Calculated shear modulus, transverse speed of sound, Poisson's ratio and static permittivity for crystals of space group P1

The table holds calculated shear modulus, transverse speed of sound, Poisson's ratio and static permittivity for 18 crystals of space group P1. All runs used PBEsol in the unnamed code.

```
crystal,shear modulus (GPa),transverse speed of sound (km/s),Poisson's ratio,static relative permittivity
ScAlCu2SeS3,19,2.205,0.363,12
Li2ZnGeTe2Se2,13,1.718,0.321,10
ScGaSiGeO7,63,3.780,0.315,11
Zr2HfSi3N8,73,3.572,0.301,21
Na2H6SeSO10,12,2.245,0.293,6
Zn3Be2CdTe6,26,2.133,0.285,11
AlGa3In2N6,88,3.779,0.282,11
Al3GaIn2N6,92,4.158,0.277,11
MgGa2Te3Se,16,1.799,0.273,12
AlAgSiTeSe3,20,1.999,0.272,11
Mg4Si2GeSnN8,84,4.575,0.271,9
Ta3VO10,68,2.966,0.270,51
CsK3Tl4O4,12,1.352,0.266,11
Ge3SnSe2S6,11,1.732,0.246,10
Ge3Se4O2,18,1.973,0.236,14
ZrSi3Ge2O12,18,2.304,0.203,6
Si3GeN4O2,83,5.042,0.202,7
SiGe3N4O2,67,4.016,0.196,7
```

- For shear modulus, the range runs from 11 GPa for Ge3SnSe2S6 up to 92 GPa for Al3GaIn2N6.
- I see a tendency for a higher shear modulus to go with a higher transverse speed of sound. It is not without exceptions.
- I note an exception in Ge3Se4O2 and Na2H6SeSO10. The shear modulus is 18 GPa for Ge3Se4O2 and 12 GPa for Na2H6SeSO10, and the transverse speed of sound is 1.973 km/s and 2.245 km/s, so the transverse speed of sound of Ge3Se4O2 is lower.